Values: mean nearest-neighbour distance and density of 7 crystals that contain arsenic, obtained from PBEsol calculations run in the unnamed code. The column of mean atomic mass is taken from the formula alone.

| crystal | structure | mean atomic mass (u) | mean nearest-neighbour distance (Å) | density (g/cm³) |
|---|---|---|---|---|
| NaPbAs | P4_2/mmc | 101.7 | 2.78 | 5.610 |
| In7As5P2 | R3m | 88.6 | 2.60 | 5.375 |
| GaCdAsS | R3m | 72.3 | 2.41 | 5.094 |
| Ni3As | P6_3/mmc | 62.8 | 2.49 | 9.390 |
| AlGa3SbAsP2 | Pm | 61.8 | 2.40 | 4.524 |
| Ga5InAsP5 | Cm | 57.8 | 2.32 | 4.464 |
| Li2AsCl | P-6m2 | 31.1 | 2.52 | 2.828 |

The highest density belongs to Ni3As (9.390 g/cm³), the lowest to Li2AsCl (2.828 g/cm³). In most pairs of crystals, the one with the higher density also has the higher mean atomic mass. Ni3As goes against this: its density is higher than that of In7As5P2 (9.390 g/cm³ against 5.375 g/cm³), yet its mean atomic mass is lower (62.8 u against 88.6 u). Volume per atom is 27.37 Å³ for In7As5P2 and 11.10 Å³ for Ni3As. This difference is why In7As5P2 is less dense despite its heavier atoms.